# Calculated formation energy and net spin moment per atom for crystals of three elements

Listed are 11 crystals of three elements with their formation energy and net spin moment per atom, all calculated with PBE+U as implemented in VASP 6.6.1.

\begin{tabular}{lrr}
\hline
crystal & formation energy (eV/atom) & net moment per atom (μB) \\
\hline
Sc3NiO6 (Cmc2\_1) & -3.105 & 0.3 \\
Zn2FeO3 (C2/c) & -1.577 & 0.0 \\
Tl2NiF5 (Cmcm) & -2.046 & 0.0 \\
Na6Cr2O7 (Pc) & -1.921 & 0.3 \\
NiWO4 (P2/c) & -1.925 & 0.0 \\
LaGdP10 (P2\_1/m) & -0.571 & 0.6 \\
Sr6V5O15 (P1) & -2.888 & 0.3 \\
Eu3Ti2O7 (I4/mmm) & -3.474 & 1.8 \\
Gd2Co2Pb (P4/mbm) & -0.205 & 2.5 \\
Cr2S3O10 (P2\_1/m) & -1.846 & 0.0 \\
K2CrO3 (Cmce) & -2.000 & 0.0 \\
\hline
\end{tabular}

The table gives no sign of a systematic relation between formation energy and net spin moment per atom. The mean formation energy is -2.342 eV/atom for the 8 crystals that contain oxygen and -0.941 eV/atom for all others. Gd2Co2Pb has the highest formation energy in the table (-0.205 eV/atom), and Eu3Ti2O7 has the lowest formation energy (-3.474 eV/atom).